The table below lists the gap between filled and empty levels and maximum atomic spin moment of 11 point defects in crystals that contain tantalum, as calculated with PBEsol in GPAW.

```
crystal,crystal structure,defect,gap between filled and empty levels (eV),max. spin moment of an atom (μB)
TaCu3S4,P-43m,"Ta vacancy, cell of 31 atoms",0.000,0.093
TaNb2N3,R32,"Nb vacancy, −1% biaxial strain in the (0001) plane, cell of 23 atoms",0.000,0.106
Ba4Ta2O9,P6_3/m,"Ba vacancy (site 3 of 3), cell of 29 atoms",0.042,0.138
TaNbAl2O8,Cm,"Zn-doped, cell of 36 atoms",0.230,0.174
LiTaO3,Cmcm,8.33% F,0.017,0.192
MgTa2O6,Pmn2_1,"P-doped, cell of 36 atoms",0.301,0.227
LaTaO4,Cmc2_1,6.25% P,0.479,0.242
KTaO3,cubic perovskite,"Ta vacancy, cell of 34 atoms",0.000,0.288
Y2TaNbO8,P2,"Y vacancy (site 1 of 2), cell of 23 atoms",0.000,0.332
Lu2TaNbO8,P2,"Nb-on-Lu antisite (site 2 of 2), cell of 24 atoms",0.000,1.012
TaFePb2O6,Fm-3m,"Zr-doped, cell of 40 atoms",0.000,3.852
```

Ordering the crystals by maximum atomic spin moment does not bring any evident order to their gap between filled and empty levels. Looking down the column for maximum atomic spin moment, we find the largest value for Zr-doped TaFePb2O6 (3.852 μB) and the smallest for the Ta vacancy in TaCu3S4 (0.093 μB).